Table of net spin moments per atom for crystals that contain manganese

Below are net spin moments per atom for 7 crystals that contain manganese. They come from calculations with LDA, carried out in Quantum ESPRESSO 7.5. Before these calculations, all structures were relaxed with PBE. The mean atomic mass is not a calculated result. It follows directly from the formula.

| crystal | net moment per atom (μB) | mean atomic mass (u) |
|---|---|---|
| Mn3Al6NiCu2 (P2/m) | 0.50 | 43 |
| MnNiP (Pnma) | 0.71 | 48 |
| CaMn4Cu3O12 (Im-3) | 0.45 | 32 |
| Ba2MnMoO6 (Fm-3m) | 0.45 | 52 |
| MnH4Cl2O2 (C2/m) | 0.56 | 18 |
| MnNi6Se8 (Fm-3m) | 0.00 | 69 |
| Mn3SnN (R-3m) | 0.00 | 60 |

On the whole, the net spin moment per atom falls as the mean atomic mass rises: where the mean atomic mass is higher, the net spin moment per atom is mostly smaller. The tendency does not hold for MnNiP and CaMn4Cu3O12. Although MnNiP has the higher mean atomic mass, 48 u compared with 32 u, its net spin moment per atom of 0.71 μB is larger than the 0.45 μB of CaMn4Cu3O12.